The table below lists the lattice parameter a, band gap and formation energy of 7 crystals with the wurtzite structure, all calculated with PBE+D3 in CP2K.

| crystal | a (Å) | band gap (eV) | formation energy (eV/atom) |
|---|---|---|---|
| BP | 3.18 | 1.122 | −0.493 |
| GaN | 3.21 | 1.707 | −0.572 |
| LuS | 3.94 | 0.000 | −1.487 |
| InP | 4.19 | 0.532 | −0.253 |
| InAs | 4.34 | 0.000 | −0.230 |
| GeSn | 4.38 | 0.000 | 0.065 |
| HgTe | 4.65 | 0.000 | −0.086 |

In general, the formation energy is higher where the lattice parameter a is larger, with some exceptions. The comparison of LuS with BP runs against this pattern. Although LuS has a larger lattice parameter a (3.94 Å versus 3.18 Å), its formation energy of −1.487 eV/atom is lower than that of BP (−0.493 eV/atom). The largest lattice parameter a in the table belongs to HgTe (4.65 Å), while BP has the smallest (3.18 Å).

With PBE+D3, calculated band gaps generally fall below the measured values.